**The maximum zone-centre phonon frequency without LO shift and Young's modulus of crystals of two elements**

Using SevenNet-l3i5 in SevenNet, we obtain the maximum zone-centre phonon frequency without LO shift and Young's modulus of 14 crystals of two elements. The table below lists the results.

```
crystal             max. phonon at Γ, no LO shift (cm⁻¹)  Young's modulus (GPa)
InP (rock salt)                                    107.3                   70.7
GdY5 (Amm2)                                        109.4                   37.2
MgZn13 (Fm-3c)                                     202.2                   33.7
Ge13Sn (Cm)                                        226.7                   63.4
CdO (rock salt)                                    239.6                  113.2
ScAl3 (Cu3Au type)                                 268.5                   92.8
CoCu (WC type)                                     293.9                  182.0
CoSi2 (fluorite)                                   300.4                   93.3
Co12W (Im-3)                                       311.8                   87.8
Fe4Ni3 (I4mm)                                      333.8                  190.0
Si3Ge7 (Imm2)                                      350.9                   91.1
ScN (P6_3/mmc)                                     430.1                  140.7
ZrO2 (fluorite)                                    547.1                  247.1
LuH2 (fluorite)                                   1252.3                   98.4
```

LuH2 has the highest maximum zone-centre phonon frequency without LO shift in the table, 1252.3 cm⁻¹, and InP has the lowest, 107.3 cm⁻¹. On the whole, the Young's modulus rises with the maximum zone-centre phonon frequency without LO shift, with some exceptions. Co12W and CdO go against this tendency: Co12W has the higher maximum zone-centre phonon frequency without LO shift (311.8 cm⁻¹ against 239.6 cm⁻¹), yet its Young's modulus is lower (87.8 GPa against 113.2 GPa).